## Table of Poisson's ratio, elastic constant C44, Debye temperature and minimum direct gap for crystals with the zinc-blende structure

The following table contains calculated Poisson's ratio, elastic constant C44, Debye temperature and minimum direct gap for 8 crystals with the zinc-blende structure. The calculations were done with GFN1-xTB in tblite 0.8.0.

| crystal | Poisson's ratio | C44 (GPa) | elastic Debye temperature (K) | minimum direct gap (eV) |
|---|---|---|---|---|
| CuCl | 0.40 | 18 | 219.54 | 1.8 |
| CuBr | 0.39 | 17 | 180.06 | 2.2 |
| CuI | 0.36 | 24 | 193.14 | 2.7 |
| SiGe | 0.28 | 48 | 384.00 | 1.9 |
| GeC | 0.22 | 133 | 623.00 | 3.0 |
| BAs | 0.18 | 154 | 677.57 | 3.5 |
| BP | 0.18 | 158 | 977.97 | 3.2 |
| BN | 0.15 | 433 | 1834.74 | 9.9 |

I obtain the highest Poisson's ratio for CuCl, with 0.40, and the lowest for BN, with 0.15. Looking at the Poisson's ratios and elastic constants C44 together, a higher Poisson's ratio is mostly accompanied by a lower elastic constant C44. This does not hold for CuCl and CuBr. Although the Poisson's ratio of CuCl is higher (0.40 compared with 0.39), its elastic constant C44 of 18 GPa is higher than the 17 GPa of CuBr. The mean Poisson's ratio is 0.38 among the 3 crystals that contain copper and 0.20 among the others.